## Worked example: effective electron mass and band gap of crystals of space group Amm2

Using VASP 6.6.1 at the LDA level, we computed the effective electron mass and band gap of 11 crystals of space group Amm2. The table collects these results. The crystal structures had been relaxed with PBEsol before these calculations. Mind that the mean atomic mass was not calculated in the same sense as the other columns: it is fixed by the chemical formula.

```
crystal	electron mass (mₑ)	mean atomic mass (u)	band gap (eV)
TaSbO5	0.47	54.67	1.17
BaCaZr2O6	0.76	45.59	3.30
Ba2SrTi3O9	0.65	43.32	2.00
Zr2HfSiO8	0.80	43.08	3.40
Zr2HfSnO8	0.54	50.64	2.90
BaSrZr2O6	0.51	50.34	3.18
ZrHfGe2O8	0.26	45.25	1.02
ZnCdGe4O10	0.21	39.27	0.99
ZrHfSi2O8	0.40	37.82	2.79
La2YScO6	0.98	50.77	3.23
BaZr2PbO6	0.61	62.30	3.37
```

Compare the effective electron mass with the band gap: where one is larger, the other is usually larger too. A counterexample is found in Ba2SrTi3O9 and BaSrZr2O6: 0.65 mₑ against 0.51 mₑ in effective electron mass, so Ba2SrTi3O9 has the larger effective electron mass, but 2.00 eV against 3.18 eV in band gap, so its band gap is smaller. No crystal in the table exceeds Zr2HfSiO8 in band gap (3.40 eV), and none falls below ZnCdGe4O10 (0.99 eV). Among the crystals that contain zirconium, 7 in number, the band gap averages 2.85 eV. The other crystals average 1.85 eV.

It is common for LDA to give band gaps below the measured values.